### Crystals of four elements: formation energy and density of states near the Fermi level

Calculated formation energy and density of states near the Fermi level of 10 crystals of four elements. Method LDA, program SIESTA 5.4.2. Unlike the other columns, mean atomic mass follows directly from the formula.

```
crystal       structure  formation energy (eV/atom)  mean atomic mass (u)  DOS within 0.2 eV of the Fermi level (states/eV per atom)
GaInBiSb            R3m                      0.0033                128.82                                                       0.09
In2Ni3Ag3Sb2       Pmm2                      0.1148                 97.28                                                       0.39
NbSbP2I2          P-6m2                     −0.0519                 88.40                                                       0.70
HfTiW2Si4          Pmm2                     −0.3207                 88.30                                                       0.39
NbWTeS3            P3m1                     −0.9048                 83.42                                                       0.46
SrIrPb2O6         Fm-3m                     −1.6512                 79.02                                                       0.55
HfNbAlC           P-3m1                     −0.6781                 77.60                                                       0.31
CuGeSeS              Pm                     −0.1778                 61.80                                                       0.42
NbFeSn2O6        P4/mmm                     −2.0221                 48.22                                                       0.34
MgZn3P2S         P4/mmm                     −0.0770                 44.92                                                       0.34
```

Density of states near the Fermi level is highest for NbSbP2I2 (0.70 states/eV per atom) and lowest for GaInBiSb (0.09 states/eV per atom). In this table, density of states near the Fermi level does not follow formation energy in any clear way.